Crystals of space group P-6m2 that contain nitrogen and their volume per atom and density

Each row is one of 18 crystals of space group P-6m2 that contain nitrogen. The columns give the volume per atom and density. These were calculated in UPET 0.3.1 with PET-OMat-S+D3(BJ).

| crystal | volume per atom (Å³) | density (g/cm³) |
|---|---|---|
| AlB3N4 | 11.21 | 2.1 |
| B2PN | 12.94 | 2.1 |
| Al4PN3 | 17.42 | 2.2 |
| AlB5N6 | 10.50 | 2.2 |
| AlBN2 | 12.51 | 2.2 |
| AlB7N8 | 10.20 | 2.2 |
| Al6PN5 | 16.62 | 2.2 |
| B6PN5 | 10.24 | 2.2 |
| AlB2PN2 | 12.99 | 2.3 |
| AlBPN | 14.26 | 2.4 |
| B4AsN3 | 11.73 | 2.8 |
| AlGa3B4P4N4 | 14.47 | 3.3 |
| GaBPN | 15.72 | 3.3 |
| AlGa5N6 | 15.84 | 4.0 |
| Ga4PN3 | 17.82 | 4.1 |
| InBAsN | 18.52 | 4.8 |
| AlIn5N6 | 18.88 | 5.0 |
| Ba6Bi2PN | 37.23 | 5.7 |

Crystals with a higher density mostly have a larger volume per atom. Compare B4AsN3 and Al4PN3. B4AsN3 has a higher density, 2.8 g/cm³ against 2.2 g/cm³. Yet its volume per atom is smaller, 11.73 Å³ against 17.42 Å³. Compare also AlB5N6 with B2PN. AlB5N6 has the higher density of the two (2.2 g/cm³ and 2.1 g/cm³). Even so, the volume per atom of AlB5N6 is smaller: 10.50 Å³, against 12.94 Å³ for B2PN. Density equals mean atomic mass over volume per atom. If the mass is in u and the volume in Å³, the ratio times 1.6605 gives g/cm³.